Crystals that contain germanium: mean nearest-neighbour distance and density

For 13 crystals that contain germanium I ran SevenNet-0 calculations in SevenNet 0.13.0. The table shows the resulting mean nearest-neighbour distance and density. The mean atomic mass isn't a calculated result. It follows directly from the formula.

\begin{tabular}{lrrr}
\hline
crystal & mean nearest-neighbour distance (Å) & density (g/cm³) & mean atomic mass (u) \\
\hline
PtGe (zinc blende) & 2.4350 & 10.000 & 133.9 \\
InGe (zinc blende) & 2.6988 & 5.142 & 93.7 \\
NiIrSiGe (Pmm2) & 2.4742 & 10.616 & 87.9 \\
Pd3IrSi3Ge (Pm) & 2.4556 & 9.110 & 83.5 \\
LaFeGe3 (I4mm) & 2.4960 & 7.165 & 82.5 \\
Ba2ReGeO6 (P-3m1) & 2.1839 & 6.999 & 62.9 \\
Si2GeSn (R3m) & 2.4770 & 4.209 & 61.9 \\
Ti2Si3Ge (C2) & 2.5791 & 4.761 & 42.1 \\
HfSiGe2O8 (Pm) & 1.8796 & 6.637 & 40.0 \\
ZrTiGe2O6 (P4/mmm) & 2.1066 & 4.834 & 38.0 \\
ZrGe3O8 (Cmmm) & 1.9380 & 5.673 & 36.4 \\
MgGe2O5 (P-1) & 1.8378 & 4.914 & 31.2 \\
Li4Zn2SiGeO8 (Pm) & 1.8176 & 3.691 & 24.2 \\
\hline
\end{tabular}

Crystals with a higher mean atomic mass mostly have a larger mean nearest-neighbour distance as well, though not in every case. I'd point to PtGe and Ti2Si3Ge as one exception. The mean atomic mass is 133.9 u for PtGe and 42.1 u for Ti2Si3Ge, while the mean nearest-neighbour distance is 2.4350 Å for PtGe and 2.5791 Å for Ti2Si3Ge, so the mean nearest-neighbour distance of PtGe is smaller despite its higher mean atomic mass. InGe has the largest mean nearest-neighbour distance in the table at 2.6988 Å, and Li4Zn2SiGeO8 has the smallest mean nearest-neighbour distance at 1.8176 Å.